# Table of density, density of states near the Fermi level and volume per atom for crystals of three elements

The values of density, density of states near the Fermi level and volume per atom in this table are calculated, not measured. They come from rSCAN runs in GPAW 26.7.0 for 14 crystals of three elements.

```
crystal	structure	density (g/cm³)	DOS within 0.2 eV of the Fermi level (states/eV per atom)	volume per atom (Å³)
LuHgSn	half-Heusler	10.3	0.593	26.68
ScAgSn	half-Heusler	6.6	0.121	22.66
LiIn2Rh	Heusler	8.3	0.351	16.96
ZrNiGe2	Pmn2_1	7.5	0.394	16.23
TaWMo2	Heusler	14.3	0.429	16.15
NbWMo2	Heusler	12.1	0.453	16.13
Li2AlAg	F-43m	4.0	0.309	15.48
MnRh2Sn	Heusler	10.2	0.317	15.39
RuWMo2	Heusler	13.0	1.248	15.28
NbIrRu2	Heusler	13.5	1.898	14.94
NiRh2Sn	Heusler	10.9	1.173	14.56
CoPdGe2	Pmn2_1	8.9	0.339	14.43
AlCo2Si2	P-3m1	5.5	0.287	12.10
TiTaC2	R-3m	9.9	0.280	10.62
```

A higher density of states near the Fermi level usually goes with a higher density here. This is a tendency, not a strict rule. Compare ZrNiGe2 with MnRh2Sn. The density of states near the Fermi level of ZrNiGe2 is higher, at 0.394 states/eV per atom versus 0.317 states/eV per atom. Its density, at 7.5 g/cm³ versus 10.2 g/cm³, is lower all the same. Likewise, NiRh2Sn has a higher density of states near the Fermi level than TaWMo2, at 1.173 states/eV per atom compared with 0.429 states/eV per atom. Its density of 10.9 g/cm³ is nevertheless lower than the 14.3 g/cm³ of TaWMo2. The highest density of states near the Fermi level here is 1.898 states/eV per atom, for NbIrRu2. The lowest is 0.121 states/eV per atom, for ScAgSn.